We calculated the densities of states near the Fermi level of 11 crystals that contain niobium. The method was PBE, and the program was PySCF. All calculations start from structures that PBEsol had already relaxed. The mean atomic mass is derived from the formula of each crystal. It is not an output of the calculations.

| crystal | structure | mean atomic mass (u) | DOS within 0.2 eV of the Fermi level (states/eV per atom) |
|---|---|---|---|
| NbW | R-3m | 138.37 | 1.11 |
| HfNb | R-3m | 135.70 | 1.38 |
| Nb2WMo2 | R-3m | 112.31 | 0.52 |
| Nb6AlPt | Pm-3 | 97.44 | 1.37 |
| TaNbCo6 | P-6m2 | 78.43 | 0.89 |
| Nb2AsC | P6_3/mmc | 68.19 | 0.35 |
| NbSiAs | P4/nmm | 65.30 | 0.19 |
| NbMnSi | P-62m | 58.64 | 0.70 |
| NbN | WC type | 53.46 | 0.12 |
| Ba2TiNbO6 | P4/mmm | 51.14 | 0.20 |
| NbSi2 | P6_222 | 49.69 | 0.39 |

In this table, density of states near the Fermi level and mean atomic mass mostly rise together. A few crystals may depart from this. The trend does not hold for NbSi2 and NbSiAs. NbSi2 has a higher density of states near the Fermi level than NbSiAs (0.39 states/eV per atom and 0.19 states/eV per atom). Its mean atomic mass of 49.69 u is still lower than the 65.30 u of NbSiAs. In density of states near the Fermi level, HfNb and Nb6AlPt are almost the same, with 1.38 states/eV per atom and 1.37 states/eV per atom. In mean atomic mass, they differ markedly, with 135.70 u and 97.44 u. The density of states near the Fermi level of HfNb is the highest in this set, at 1.38 states/eV per atom. At the other end, NbN has a density of states near the Fermi level of 0.12 states/eV per atom.